# The formation energy, lattice parameter a and maximum zone-centre phonon frequency without LO shift of some crystals of space group P-43m

For 7 crystals of space group P-43m, we worked out the formation energy, lattice parameter a and maximum zone-centre phonon frequency without LO shift. The method was PBEsol+D3, and the program was SIESTA 5.4.2. The table shows the values.

```
crystal     formation energy (eV/atom)  a (Å)  max. phonon at Γ, no LO shift (cm⁻¹)
Hg4TeSe3                         -0.15  6.179                                   186
Cd4TeSe3                         -0.45  6.141                                   199
Zn4TeSe3                         -0.46  5.737                                   233
Na3LuCdSe4                       -0.94  6.260                                   272
Mg4TeSe3                         -1.11  6.043                                   333
BaNa3LuSe4                       -1.22  6.567                                   232
Na3CaLuSe4                       -1.24  6.363                                   275
```

There is a trend in the table. Crystals with a higher maximum zone-centre phonon frequency without LO shift tend to have a lower formation energy. Na3LuCdSe4 and BaNa3LuSe4 go against this trend. The maximum zone-centre phonon frequency without LO shift of Na3LuCdSe4 is higher (272 cm⁻¹ against 232 cm⁻¹). But its formation energy is higher (-0.94 eV/atom against -1.22 eV/atom). In the table, the maximum zone-centre phonon frequency without LO shift ranges from 186 cm⁻¹ for Hg4TeSe3 to 333 cm⁻¹ for Mg4TeSe3. So Mg4TeSe3 has the highest maximum zone-centre phonon frequency without LO shift and Hg4TeSe3 the lowest maximum zone-centre phonon frequency without LO shift.